## Crystals of three elements and their mean nearest-neighbour distance and formation energy

Below you'll find mean nearest-neighbour distance and formation energy for 16 crystals of three elements. These are calculated values. I used SIESTA with PBE.

```
crystal          structure  mean nearest-neighbour distance (Å)  formation energy (eV/atom)
BP2N                  Pmm2                               1.8510                        0.22
Mg4GeC              P4/mmm                               2.5570                        0.12
CuSbS2                R-3m                               2.6402                       -0.14
CuAuO                 Cmme                               1.9309                       -0.15
YIn4N5                R-3m                               2.3847                       -0.26
YCoNi4                Cmmm                               2.4834                       -0.27
MgSc3Ag4             Im-3m                               2.9581                       -0.27
Li2Au3Sn              C2/m                               2.8214                       -0.40
HfCrN2                Pmm2                               2.1353                       -1.08
Rb2HCl              P4/mbm                               3.0692                       -1.18
Zn4SnO5                R3m                               2.0375                       -1.30
IrWO4              P-42_1m                               1.9680                       -1.35
K4HBr3               Pm-3m                               3.2897                       -1.54
Y2Sc3N5             I4/mmm                               2.2577                       -2.05
LaTiO3    cubic perovskite                               2.1443                       -3.29
LuTaO4                P2/c                               1.9823                       -3.39
```

I see no clear link between formation energy and mean nearest-neighbour distance in this table. The mean nearest-neighbour distance ranges from 1.8510 Å for BP2N to 3.2897 Å for K4HBr3.